## Volume per atom and formation energy calculated for crystals of three elements

For 12 crystals of three elements, the volume per atom and formation energy were calculated with PBE using VASP, and the results are collected in the table.

| crystal | volume per atom (Å³) | formation energy (eV/atom) |
|---|---|---|
| CaWO4 (I4_1/amd) | 15.6 | -2.63 |
| Ce2BiO2 (I4/mmm) | 21.3 | -2.60 |
| V3NiP2 (Pm) | 12.2 | -0.78 |
| CaNi2As2 (I4/mmm) | 16.8 | -0.67 |
| Zn4HgS5 (R3m) | 21.4 | -0.64 |
| NbIrGe (Pnma) | 15.9 | -0.53 |
| RbAgSe (half-Heusler) | 32.3 | -0.37 |
| TiAlAg (I4mm) | 16.6 | -0.22 |
| Al2SbP (R-3m) | 19.9 | -0.14 |
| LaCoCu (Pnma) | 18.4 | -0.03 |
| Fe2Ni5Cu3 (P4/mmm) | 11.5 | 0.05 |
| InCo2Ge6 (P4/mbm) | 17.0 | 0.08 |

The formation energy ranged from -2.63 eV/atom for CaWO4 to 0.08 eV/atom for InCo2Ge6, so these two crystals had the lowest and the highest formation energy in the set. The volume per atom did not follow the formation energy in any clear way across these crystals.